### Calculated defect formation energy, maximum gap near the Fermi level and maximum shift of a host atom for point defects in crystals that contain hafnium

For 9 point defects in crystals that contain hafnium, the table gives defect formation energy, maximum gap near the Fermi level and maximum shift of a host atom. Everything in it was computed with PBE+D3(BJ) in VASP 6.6.1.

| crystal | crystal structure | defect | defect formation energy (eV) | max. gap near the Fermi level (eV) | max. shift of a host atom (Å) |
|---|---|---|---|---|---|
| ZrHfSe2S2 | P-3m1 | S-on-Se antisite, cell of 24 atoms | -0.6 | 0.2 | 0.0 |
| HfSn3SeS7 | P3m1 | S vacancy (site 1 of 7), cell of 35 atoms | 4.0 | 0.5 | 0.4 |
| HfSeS | P3m1 | Cu interstitial, cell of 28 atoms | 0.5 | 0.5 | 0.1 |
| HfSe2 | CdI2 type | Se vacancy, −0.5% biaxial strain in the (0001) plane, cell of 26 atoms | 3.5 | 0.6 | 0.3 |
| ZrHf3Se3S5 | Pm | Se vacancy (site 3 of 3), cell of 35 atoms | 3.2 | 0.7 | 0.4 |
| ZrHfS4 | P-3m1 | O interstitial, +1.5% biaxial strain in the (0001) plane, cell of 25 atoms | -1.3 | 0.8 | 0.9 |
| HfS2 | CdI2 type | S vacancy, +1.5% biaxial strain in the (0001) plane, cell of 26 atoms | 1.5 | 1.2 | 0.3 |
| HfNCl | R-3m | F interstitial, cell of 25 atoms | 0.1 | 2.0 | 1.4 |
| HfCl4 | P2/c | Cl vacancy (1-fold site), cell of 29 atoms | 3.7 | 2.7 | 0.7 |

The largest maximum shift of a host atom here belongs to the F interstitial in HfNCl, at 1.4 Å. The smallest maximum shift of a host atom belongs to the S-on-Se antisite in ZrHfSe2S2, at 0.0 Å. Crystals with a larger maximum shift of a host atom mostly have a larger maximum gap near the Fermi level as well, though not in every case. It doesn't hold for the S vacancy in HfSn3SeS7 and the S vacancy in HfS2. With 0.4 Å against 0.3 Å, the S vacancy in HfSn3SeS7 has the larger maximum shift of a host atom of the two, yet its maximum gap near the Fermi level (0.5 eV) is smaller than that of the S vacancy in HfS2 (1.2 eV). Averaged over the 5 crystals that contain selenium, the maximum shift of a host atom is 0.2 Å, compared with 0.8 Å for the others.

These are neutral defects, with energies given for atom exchange with the pure elements.